**Computed elastic constant C11 and minimum optical phonon frequency for a set of crystals of space group R-3m**

The table lists 12 crystals of space group R-3m with their elastic constant C11 and minimum optical phonon frequency, calculated with PBEsol in VASP. Values of mean atomic mass follow directly from the chemical formula.

| crystal | mean atomic mass (u) | C11 (GPa) | min. optical phonon at Γ (cm⁻¹) |
|---|---|---|---|
| MgGeO2 | 32 | 215.25 | -96 |
| Na3LiO2 | 18 | 50.11 | -82 |
| BaSiF6 | 35 | 102.43 | 11 |
| In | 115 | 42.98 | 19 |
| AgBiO2 | 87 | 121.91 | 47 |
| AgBiSe2 | 119 | 106.74 | 69 |
| AuIrS2 | 113 | 177.04 | 79 |
| NaAgF2 | 42 | 68.70 | 81 |
| KYTe2 | 96 | 58.53 | 92 |
| ZrHfO4 | 56 | 411.07 | 107 |
| Li4IN | 28 | 70.48 | 108 |
| NaScS2 | 33 | 122.08 | 142 |

In this set, the minimum optical phonon frequency and the elastic constant C11 appear unrelated. ZrHfO4 and Li4IN have nearly the same minimum optical phonon frequency (107 cm⁻¹ and 108 cm⁻¹) but clearly different elastic constants C11 (411.07 GPa and 70.48 GPa). The highest minimum optical phonon frequency in the table is found for NaScS2 (142 cm⁻¹), the lowest for MgGeO2 (-96 cm⁻¹). A mean minimum optical phonon frequency of -6 cm⁻¹ is found for the 4 crystals that contain oxygen, against 75 cm⁻¹ for the rest.

In the phonon table, imaginary frequencies are listed as negative values. A negative frequency indicates that the structure is not stable in the form computed.